### Crystals of three elements: minimum direct gaps

The minimum direct gaps given here for 12 crystals of three elements are computed values. They come from HSE06 calculations carried out with VASP. The atomic positions and cell shapes were taken from a prior PBEsol relaxation. Unlike the other columns, the mean atomic mass is not computed. It is fixed by the composition.

| crystal | structure | mean atomic mass (u) | minimum direct gap (eV) |
|---|---|---|---|
| AlCuTe2 | P3m1 | 86.43 | 0.19 |
| SnPbC2 | P3m1 | 87.48 | 0.46 |
| SrMg2Bi2 | P-3m1 | 110.84 | 1.12 |
| Al4RuOs | C2/m | 66.54 | 1.17 |
| GaIn2N3 | Cmcm | 56.90 | 1.23 |
| ZnCdTe2 | I-42d | 108.25 | 1.88 |
| CaPbS2 | R-3m | 77.85 | 2.40 |
| ZrTiO4 | P-4m2 | 33.85 | 3.94 |
| Si3GeC4 | P3m1 | 25.62 | 4.33 |
| ScInO3 | R-3 | 41.55 | 4.62 |
| Li4TiO4 | Cmcm | 15.51 | 6.52 |
| Cs2ZrF6 | P-3m1 | 52.34 | 9.28 |

There is an inverse tendency between minimum direct gap and mean atomic mass. Crystals with a larger minimum direct gap mostly show a lower mean atomic mass. The trend does not hold for Cs2ZrF6 and Si3GeC4. Cs2ZrF6 has a larger minimum direct gap than Si3GeC4 (9.28 eV and 4.33 eV). Its mean atomic mass of 52.34 u is still higher than the 25.62 u of Si3GeC4. Of all crystals listed, Cs2ZrF6 has the largest minimum direct gap (9.28 eV). AlCuTe2 has the smallest minimum direct gap (0.19 eV). The 3 crystals that contain oxygen have a mean minimum direct gap of 5.03 eV. For the others, the mean is 2.45 eV.